# Table of maximum gap near the Fermi level and maximum atomic spin moment for point defects in crystals that contain zinc

The following table gives calculated values for 8 point defects in crystals that contain zinc: the maximum gap near the Fermi level and maximum atomic spin moment, obtained with PBE in CP2K. The structures used here come from an earlier relaxation with r2SCAN.

\begin{tabular}{lrrrr}
\hline
crystal & crystal structure & defect & max. gap near the Fermi level (eV) & max. spin moment of an atom (μB) \\
\hline
Sr2ZnMoO6 & I4/m & Sr vacancy, cell of 29 atoms & 2.327 & 0.00 \\
ZnF2 & P4\_2/mnm & F interstitial, cell of 25 atoms & 2.812 & 0.45 \\
InGaZnO4 & R3m & Hg-doped, cell of 28 atoms & 0.298 & 0.26 \\
ZnCr2O4 & I4\_1/amd & O vacancy, cell of 27 atoms & 1.043 & 3.11 \\
Zn6WTeN8 & Pm & 6.25\% C & 0.867 & 0.52 \\
Mg2ZnO3 & P-3m1 & 4.17\% N & 1.472 & 0.69 \\
Mg6ZnO7 & C2/m & Sb-doped, cell of 42 atoms & 1.911 & 0.51 \\
Zn3TeSeS & P3m1 & Zn vacancy (next to 1 S and 3 Se), cell of 35 atoms & 0.829 & 0.00 \\
\hline
\end{tabular}

Compare Zn6WTeN8 with 6.25% C and Sb-doped Mg6ZnO7. With a maximum atomic spin moment of 0.52 μB and 0.51 μB, they are almost alike in this respect, yet the maximum gap near the Fermi level is 0.867 eV for Zn6WTeN8 with 6.25% C and 1.911 eV for Sb-doped Mg6ZnO7. In this table, the maximum atomic spin moment and the maximum gap near the Fermi level show no clear relation to each other.